### The mean nearest-neighbour distance and formation energy of crystals of space group Cmme

Here we have 14 crystals of space group Cmme. For each one the table gives the mean nearest-neighbour distance and formation energy. These are calculated values, from PBE runs in GPAW.

| crystal | mean nearest-neighbour distance (Å) | formation energy (eV/atom) |
|---|---|---|
| InAuSe | 2.6297 | -0.05 |
| InHgO | 2.2608 | -0.13 |
| SrAl3Ga | 2.8068 | -0.26 |
| HfMoSi4 | 2.6350 | -0.38 |
| ScGeSbTe4 | 2.9684 | -0.38 |
| ZrMoSi4 | 2.6214 | -0.40 |
| WMoSi4 | 2.6090 | -0.41 |
| TiMoSi4 | 2.6315 | -0.44 |
| ScInGeTe4 | 2.9529 | -0.46 |
| NbMoSi4 | 2.6452 | -0.47 |
| Sc2GeTe4 | 2.9202 | -0.81 |
| Pb2ClOF | 2.5413 | -1.58 |
| ZrHfTi2N4 | 2.1847 | -1.67 |
| Ba2ClOF | 2.7197 | -2.94 |

Look at the formation energy and mean nearest-neighbour distance columns side by side. No clear trend appears in this set. Which crystal has the largest mean nearest-neighbour distance? It is ScGeSbTe4, at 2.9684 Å. The smallest belongs to ZrHfTi2N4, at 2.1847 Å. Here is a series: TiMoSi4 2.6315 Å, ZrMoSi4 2.6214 Å, HfMoSi4 2.6350 Å. Going down the group, the mean nearest-neighbour distance goes up at some steps and down at others.